Computed maximum atomic spin moment and maximum gap near the Fermi level, point defects in crystals that contain oxygen

The table below lists the maximum atomic spin moment and maximum gap near the Fermi level of 10 point defects in crystals that contain oxygen, which we calculate with r2SCAN in VASP. All structures come from a prior relaxation with PBEsol.

| crystal | crystal structure | defect | max. spin moment of an atom (μB) | max. gap near the Fermi level (eV) |
|---|---|---|---|---|
| GeC3O8 | C2 | Ga-doped, cell of 24 atoms | 0.169 | 4.9 |
| Al3GaO6 | R3 | Ti-doped, cell of 40 atoms | 0.905 | 4.4 |
| NaNO3 | R-3c | Na vacancy, cell of 39 atoms | 0.054 | 3.5 |
| LaYO3 | P-3m1 | 16.7% N | 0.510 | 3.2 |
| ZrO2 | Pnma | Zr vacancy, cell of 23 atoms | 0.746 | 3.0 |
| ZrHfO4 | P-4m2 | Zr vacancy, cell of 23 atoms | 0.645 | 2.9 |
| SiGeO4 | P2_1 | Ge vacancy, cell of 23 atoms | 0.839 | 2.4 |
| Al3InO6 | R3 | 16.7% N | 0.559 | 2.3 |
| GeSnO4 | Cmmm | N-doped, cell of 24 atoms | 0.639 | 1.7 |
| Li3VO4 | Pmn2_1 | V vacancy, cell of 31 atoms | 0.463 | 1.3 |

Of all crystals in the table, Ga-doped GeC3O8 has the largest maximum gap near the Fermi level (4.9 eV) and the V vacancy in Li3VO4 the smallest (1.3 eV). Across the table, maximum gap near the Fermi level and maximum atomic spin moment vary without a clear pattern between them.